8 crystals of three elements listed. Their mean nearest-neighbour distance and Fermi velocity were calculated with vdW-DF3-opt2, run in Quantum ESPRESSO.

| crystal | mean nearest-neighbour distance (Å) | mean Fermi velocity (×10⁵ m/s) |
|---|---|---|
| PtIrSi (half-Heusler) | 2.448 | 10.5 |
| PdPtSi (half-Heusler) | 2.469 | 6.3 |
| ZnNiSb (half-Heusler) | 2.556 | 8.2 |
| InNi2Cu (P4/mmm) | 2.609 | 4.4 |
| TiAlPt2 (P4/mmm) | 2.679 | 3.5 |
| InNiSb (half-Heusler) | 2.703 | 7.4 |
| InCuPd2 (P4/mmm) | 2.749 | 6.3 |
| AgAu2Sn (P4/mmm) | 2.874 | 10.1 |

Sorting by mean nearest-neighbour distance says little about Fermi velocity here. The Fermi velocity of PtIrSi is the highest here, 10.5 ×10⁵ m/s. That of TiAlPt2 is the lowest, 3.5 ×10⁵ m/s.